# Table of formation energy, density and mean nearest-neighbour distance for crystals of four elements

For 14 crystals of four elements, the table lists formation energy, density and mean nearest-neighbour distance as calculated at the PBE level in the unnamed plane-wave code. Note on the table: the mean atomic mass is taken from the formula and is not a calculated quantity.

```
crystal               mean atomic mass (u)  formation energy (eV/atom)  density (g/cm³)  mean nearest-neighbour distance (Å)
La2FeBiO6 (R-3)                       63.9                       -2.22              7.1                                2.156
BaHfTi2O6 (P4/mmm)                    50.8                       -2.69              7.0                                2.086
VAu3Se3S (R3m)                       113.9                       -0.28              6.9                                2.404
La2NiSnO6 (P2_1/c)                    55.1                       -2.34              6.9                                2.156
Ba3SrAg8As8 (I4/mmm)                  98.1                       -0.49              6.9                                2.822
ZnGaCuSb2 (Pmmm)                      88.4                        0.19              6.7                                2.727
LaSc2BiO6 (R32)                       53.4                       -2.88              6.6                                2.153
CaMgHf2P4 (P4/mmm)                    68.2                       -0.97              5.8                                2.674
ScZn2SbO6 (Fm-3m)                     39.3                       -1.33              5.2                                2.135
Zr2Ti2Al3Ga (P2/m)                    53.6                       -0.41              5.0                                2.912
MgBe3Te2S2 (R3m)                      46.3                       -0.72              3.7                                2.308
Ca2Be4As3P (Cm)                       37.2                       -0.65              3.6                                2.410
Al2Ga2InP5 (Imm2)                     46.3                       -0.46              3.5                                2.406
Si2GeCO8 (C2)                         22.4                       -1.95              3.0                                1.545
```

The density ranges from 3.0 g/cm³ for Si2GeCO8 to 7.1 g/cm³ for La2FeBiO6. I see a general tendency for density and mean atomic mass to increase together.

The tendency does not hold for BaHfTi2O6 and CaMgHf2P4. Although BaHfTi2O6 has the higher density, 7.0 g/cm³ compared with 5.8 g/cm³, its mean atomic mass of 50.8 u is lower than the 68.2 u of CaMgHf2P4. CaMgHf2P4 is less dense than BaHfTi2O6 even though its atoms are heavier. The reason is that they take up more room, with a volume per atom of 19.4 Å³ against 12.1 Å³, and density is the mean atomic mass divided by the volume per atom. La2FeBiO6 and VAu3Se3S likewise go against the tendency. Although La2FeBiO6 has the higher density of the two, at 7.1 g/cm³ versus 6.9 g/cm³ for VAu3Se3S, its mean atomic mass of 63.9 u is lower than that of VAu3Se3S, which is 113.9 u. Among the 3 entries that contain lanthanum, the density averages 6.9 g/cm³. The remaining crystals average 5.2 g/cm³.

Volumes from PBE are usually slightly larger than measured ones, which makes the densities slightly too low.